Crystals of space group P-62m: elastic constant C33, elastic constant C12 and elastic constant C44

The table lists the elastic constant C33, elastic constant C12 and elastic constant C44 of 17 crystals of space group P-62m, calculated with SevenNet-0 in SevenNet 0.13.0.

```json
[
  {"crystal": "Lu5Sc3Te", "C33 (GPa)": 79, "C12 (GPa)": 54.2, "C44 (GPa)": 10.09},
  {"crystal": "ThAlRh", "C33 (GPa)": 169, "C12 (GPa)": 104.2, "C44 (GPa)": 18.77},
  {"crystal": "Hg2SnF6", "C33 (GPa)": 97, "C12 (GPa)": 28.8, "C44 (GPa)": 20.09},
  {"crystal": "CaAgP", "C33 (GPa)": 107, "C12 (GPa)": 53.1, "C44 (GPa)": 20.67},
  {"crystal": "Ca3Ag3As2P", "C33 (GPa)": 98, "C12 (GPa)": 41.0, "C44 (GPa)": 22.11},
  {"crystal": "ZrNiSn", "C33 (GPa)": 140, "C12 (GPa)": 113.9, "C44 (GPa)": 30.49},
  {"crystal": "Zr3Cu4Pb2", "C33 (GPa)": 112, "C12 (GPa)": 86.2, "C44 (GPa)": 40.01},
  {"crystal": "Ta3V7Ge6", "C33 (GPa)": 244, "C12 (GPa)": 149.9, "C44 (GPa)": 43.18},
  {"crystal": "Ru6Si2B", "C33 (GPa)": 369, "C12 (GPa)": 199.4, "C44 (GPa)": 56.82},
  {"crystal": "Ta2VN3", "C33 (GPa)": 460, "C12 (GPa)": 312.4, "C44 (GPa)": 57.25},
  {"crystal": "HfRhSi", "C33 (GPa)": 214, "C12 (GPa)": 147.5, "C44 (GPa)": 59.05},
  {"crystal": "FeCo2MoP2", "C33 (GPa)": 209, "C12 (GPa)": 181.4, "C44 (GPa)": 59.71},
  {"crystal": "Ti3Co3Si2Ge", "C33 (GPa)": 256, "C12 (GPa)": 139.6, "C44 (GPa)": 67.96},
  {"crystal": "Hf3Co3Si2Ge", "C33 (GPa)": 216, "C12 (GPa)": 128.2, "C44 (GPa)": 71.72},
  {"crystal": "Zr3Co3Si2Ge", "C33 (GPa)": 202, "C12 (GPa)": 118.1, "C44 (GPa)": 74.84},
  {"crystal": "Fe6Ge2B", "C33 (GPa)": 286, "C12 (GPa)": 130.1, "C44 (GPa)": 75.63},
  {"crystal": "TaNbN2", "C33 (GPa)": 758, "C12 (GPa)": 216.1, "C44 (GPa)": 145.63}
]
```

Crystals with a higher elastic constant C33 tend to have a higher elastic constant C44 as well. Despite an elastic constant C33 of 369 GPa, higher than the 202 GPa of Zr3Co3Si2Ge, Ru6Si2B has an elastic constant C44 of 56.82 GPa, which is lower than the 74.84 GPa of Zr3Co3Si2Ge.